Calculations with PBE in GPAW gave the minimum direct gap, mean nearest-neighbour distance, density and formation energy shown here. The set covers 10 crystals that contain zinc.

```
crystal,structure,minimum direct gap (eV),mean nearest-neighbour distance (Å),density (g/cm³),formation energy (eV/atom)
Zn6TeSe2S3,P3m1,0.27,2.41,4.7,-0.68
ZnTe,P6_422,0.31,2.71,6.1,-0.31
Zn4Te3Se,P3m1,0.62,2.60,5.4,-0.51
ZnAs,Pbca,0.62,2.48,5.8,-0.13
Zn3TeSe2,Imm2,0.93,2.51,5.3,-0.62
ZnPbTe2,P3m1,1.36,2.79,5.8,-0.31
ScZn2CuSe4,I-42m,1.40,2.48,4.8,-0.83
Zn3BeTe4,Cm,1.59,2.56,5.4,-0.43
ZnBeS2,P3m1,3.10,2.18,3.3,-0.89
LiZnAlF6,P312,5.88,1.89,3.7,-2.96
```

A higher formation energy usually goes with a higher density in this table. Not all pairs follow the trend. ZnAs has a higher formation energy than ZnTe (-0.13 eV/atom vs. -0.31 eV/atom). Its density is lower, though: 5.8 g/cm³ vs. 6.1 g/cm³. Of all entries, ZnAs shows the highest formation energy, -0.13 eV/atom. At the other end is LiZnAlF6, with -2.96 eV/atom. Volumes from PBE are usually slightly too large. So the densities are usually slightly too low.